**Young's modulus and elastic constant C33 of crystals that contain lanthanum**

We take 15 crystals that contain lanthanum and compare their Young's modulus and elastic constant C33, calculated with PET-OMat-S using UPET.

| crystal | Young's modulus (GPa) | C33 (GPa) |
|---|---|---|
| La2MgAu2Sn (P3m1) | 40 | 59.7 |
| NaLaSn2S6 (P4/mmm) | 45 | 98.6 |
| La4Se3 (R-3m) | 54 | 72.3 |
| La5Sn3 (P6_3/mcm) | 57 | 49.7 |
| LaZn2AlAs (P4/nmm) | 61 | 106.5 |
| LaMgTl (P-62m) | 71 | 82.2 |
| La2Zn6Sn3 (P-62m) | 75 | 89.5 |
| LaCdIr (P-62m) | 79 | 131.8 |
| LaLuO3 (P-6m2) | 87 | 313.4 |
| LaFe5 (P6/mmm) | 114 | 167.4 |
| La2O3 (P-4m2) | 117 | 166.9 |
| LaCoAuGe2 (I-4m2) | 126 | 159.2 |
| LaCoAgSi2 (I-4m2) | 142 | 155.2 |
| La2NiSiO6 (P4/mmm) | 236 | 322.4 |
| LaAlO3 (R-3c) | 285 | 373.3 |

Crystals with a higher Young's modulus tend to have a higher elastic constant C33 as well, though not in every case. Compare LaCoAgSi2 and LaLuO3. The Young's modulus of LaCoAgSi2 is higher (142 GPa against 87 GPa), but its elastic constant C33 is lower (155.2 GPa against 313.4 GPa). Looking at elastic constant C33, the range runs from 49.7 GPa for La5Sn3 up to 373.3 GPa for LaAlO3. Averaged over the 4 crystals that contain oxygen, the elastic constant C33 is 294.0 GPa, against 106.6 GPa for the rest.